## Table of maximum gap near the Fermi level and outward shift of the neighbours for point defects in crystals that contain scandium

All 13 point defects in crystals that contain scandium in the table were run through the unnamed code with PBE to obtain their maximum gap near the Fermi level and outward shift of the neighbours.

| crystal | crystal structure | defect | max. gap near the Fermi level (eV) | mean outward shift of neighbours (Å) |
|---|---|---|---|---|
| ScInCdO4 | R3m | In vacancy, cell of 27 atoms | 1.39 | 0.28 |
| ScNbPb2O6 | Amm2 | Pb vacancy, cell of 29 atoms | 2.85 | 0.26 |
| ScIn2N3 | Cmc2_1 | In vacancy (site 1 of 2), cell of 23 atoms | 0.43 | 0.24 |
| ScGaO3 | Cm | Sc vacancy (6-fold site), cell of 29 atoms | 2.86 | 0.23 |
| ScAgO2 | P6_3/mmc | Sc vacancy, cell of 31 atoms | 1.97 | 0.20 |
| YSc4N5 | C2/m | Y vacancy, cell of 49 atoms | 0.46 | 0.12 |
| Sc3InN4 | Pmm2 | In vacancy, cell of 31 atoms | 1.61 | 0.12 |
| ScAl3C3 | P6_3/mmc | Sc vacancy, cell of 55 atoms | 0.23 | 0.10 |
| Sc4SeS5 | – | S vacancy (site 3 of 5), sheet, cell of 29 atoms | 1.36 | 0.09 |
| Sc3AlN4 | I4/mmm | Sc-on-Al antisite, cell of 32 atoms | 0.24 | 0.06 |
| LuScTa2O8 | C2 | O vacancy (site 2 of 4), cell of 23 atoms | 2.32 | -0.02 |
| ScAl3O6 | R3 | O vacancy (site 2 of 2), cell of 39 atoms | 2.53 | -0.04 |
| Sc2GaN3 | P3m1 | Ga-on-Sc antisite (site 2 of 4), cell of 36 atoms | 2.03 | -0.10 |

The largest outward shift of the neighbours in the table belongs to the In vacancy in ScInCdO4 (0.28 Å), the smallest outward shift of the neighbours to the Ga-on-Sc antisite in Sc2GaN3 (-0.10 Å). No clear relation between outward shift of the neighbours and maximum gap near the Fermi level shows up in this table. Among the 3 crystals that contain indium, the mean outward shift of the neighbours comes to 0.21 Å, while the others have a mean of 0.09 Å.